### Calculated values of surface energy relative to the bulk and H2 and band gap for films with (001) faces

The table below lists 14 films with (001) faces together with their surface energy relative to the bulk and H2 and band gap, all of which were calculated with PBE in GPAW.

| crystal | crystal structure | film | surface energy against bulk and H2 (J/m²) | band gap (eV) |
|---|---|---|---|---|
| SiSn(001) | Pmma | 6.1 Å, H-capped | 0.83 | 1.037 |
| SiGeSn2(001) | C2/m | 15.0 Å, H-capped | 0.70 | 0.238 |
| Sn(001) | diamond | 5.0 Å, H-capped | 0.61 | 1.575 |
| Ge(001) | diamond | 4.3 Å, H-capped | 0.59 | 2.043 |
| Ge5Sn(001) | C2/m | 10.7 Å, H-capped | 0.53 | 0.500 |
| SiGe4(001) | C2/m | 5.5 Å, H-capped | 0.52 | 2.014 |
| SiGe2Sn(001) | C2/m | 7.1 Å, H-capped | 0.49 | 0.967 |
| Si3Ge(001) | C2/m | 6.7 Å, H-capped | 0.49 | 1.661 |
| Si(001) | diamond | 9.6 Å, H-capped | 0.47 | 1.324 |
| Si4Ge(001) | C2/m | 8.3 Å, H-capped | 0.39 | 1.507 |
| SiGe6(001) | C2/m | 9.2 Å, H-capped | 0.29 | 0.755 |
| SiGe2(001) | Cmcm | 6.6 Å, H-capped | 0.22 | 0.798 |
| SiGe(001) | Pnma | 6.8 Å, H-capped | 0.21 | 0.944 |
| Si2Ge(001) | C2/c | 12.9 Å, H-capped | 0.16 | 0.711 |

The band gap does not appear to follow the surface energy relative to the bulk and H2 in any clear way for these crystals. Averaged over the 5 crystals that contain tin, the surface energy relative to the bulk and H2 comes to 0.63 J/m². The remaining crystals give a mean of 0.37 J/m².